Calculated values for crystals of three elements, degree of spin polarisation near the Fermi level, volume per atom, maximum atomic spin moment and maximum zone-centre phonon frequency without LO shift

The following table gives calculated degree of spin polarisation near the Fermi level, volume per atom, maximum atomic spin moment and maximum zone-centre phonon frequency without LO shift for 6 crystals of three elements. The calculations used AM05 and were carried out in VASP 6.6.1.

```
crystal                degree of spin polarisation (%)  volume per atom (Å³)  max. spin moment of an atom (μB)  max. phonon at Γ, no LO shift (cm⁻¹)
PtReSb (half-Heusler)                              9.1                19.280                              0.90                                159.91
MnPtSb (half-Heusler)                             83.8                19.229                              3.77                                180.76
MnNiSb (half-Heusler)                             93.2                16.365                              3.58                                242.99
FeNiSb (half-Heusler)                             78.8                15.881                              2.87                                239.98
MnRh2Ge (Heusler)                                  4.3                13.412                              3.60                                247.86
MnCo2Ge (Heusler)                                 92.9                11.271                              2.98                                277.36
```

In most rows, a higher maximum zone-centre phonon frequency without LO shift is paired with a smaller volume per atom. Treat this as a tendency, not a rule. MnNiSb and FeNiSb go against this tendency. The maximum zone-centre phonon frequency without LO shift of MnNiSb (242.99 cm⁻¹) is higher than that of FeNiSb (239.98 cm⁻¹), yet its volume per atom (16.365 Å³) is larger than the volume per atom of FeNiSb (15.881 Å³). The maximum zone-centre phonon frequency without LO shift spans a range from 159.91 cm⁻¹ for PtReSb up to 277.36 cm⁻¹ for MnCo2Ge.